Crystals of space group P-1 that contain oxygen compared by density, maximum atomic spin moment and volume per atom

We calculated the density, maximum atomic spin moment and volume per atom of 6 crystals of space group P-1 that contain oxygen with PBEsol, running the calculations in the unnamed code. The table gathers the results.

| crystal | density (g/cm³) | max. spin moment of an atom (μB) | volume per atom (Å³) |
|---|---|---|---|
| Ta2NiO6 | 7.842 | 1.5 | 12.15 |
| Nb2NiO6 | 5.199 | 1.5 | 12.08 |
| TiV2MoO8 | 5.077 | 1.0 | 10.19 |
| V5O9 | 4.825 | 1.2 | 9.80 |
| V2NiO6 | 4.514 | 1.4 | 10.49 |
| V2CuO6 | 3.811 | 0.6 | 12.66 |

There is a tendency here, though not a strict law. A higher density generally goes with a larger maximum atomic spin moment. Not every pair follows this rule. TiV2MoO8 has a higher density than V2NiO6 (5.077 g/cm³ against 4.514 g/cm³), yet its maximum atomic spin moment is smaller: 1.0 μB against 1.4 μB.